The table below collects the calculated elastic constant C12 and formation energy of 9 crystals that contain oxygen, obtained with MACE-MPA-0+D3(BJ) in MACE.

| crystal | structure | C12 (GPa) | formation energy (eV/atom) |
|---|---|---|---|
| GeSnO3 | R32 | 146.8 | -1.451 |
| BaSrPt2O6 | P-6m2 | 59.0 | -1.615 |
| Ba3SnO5 | I4/mcm | 36.2 | -2.534 |
| Mg4SiSnO8 | F-43m | 121.6 | -2.720 |
| Ca3ZnO4 | Pm-3m | 68.5 | -2.755 |
| LaTi2AgO6 | P4/mmm | 112.0 | -2.931 |
| TiO2 | P3_121 | 6.6 | -3.093 |
| CaHfAl2O6 | P4/mmm | 129.3 | -3.153 |
| Lu2O3 | R-3c | 142.2 | -3.920 |

The formation energy ranges from -3.920 eV/atom for Lu2O3 to -1.451 eV/atom for GeSnO3. Across these crystals, the formation energy does not follow the elastic constant C12 in any evident way. For the 3 crystals that contain tin, the formation energy averages -2.235 eV/atom, whereas the other crystals average -2.911 eV/atom.